## Net spin moments per atom of crystals that contain chromium

For 6 crystals that contain chromium, the table gives the net spin moments per atom as calculated with PBEsol in GPAW 26.7.0. A relaxation with LDA provides the crystal structures used here. The mean atomic mass is fixed by the formula and needs no calculation.

```
crystal        structure  net moment per atom (μB)  mean atomic mass (u)
Cr3Ag3Te3SeS2         Cm                      0.76                  83.8
CrCoAs            P4/nmm                      0.67                  62.0
NbCrN2              R-3m                      0.43                  43.2
CrAgTeS              R3m                      0.75                  79.9
Cr3Ag3Te3Se2S         Cm                      0.75                  87.7
CrAgTeSe             R3m                      0.76                  91.6
```

- The 3 crystals that contain selenium have a mean net spin moment per atom of 0.76 μB, and the others one of 0.62 μB.
- The net spin moment per atom mostly increases along with the mean atomic mass: a higher mean atomic mass usually comes with a larger net spin moment per atom.
- The tendency does not hold for Cr3Ag3Te3Se2S and Cr3Ag3Te3SeS2. With a mean atomic mass of 87.7 u, Cr3Ag3Te3Se2S exceeds Cr3Ag3Te3SeS2 (83.8 u) in this respect, but its net spin moment per atom of 0.75 μB is smaller than that of Cr3Ag3Te3SeS2, which is 0.76 μB.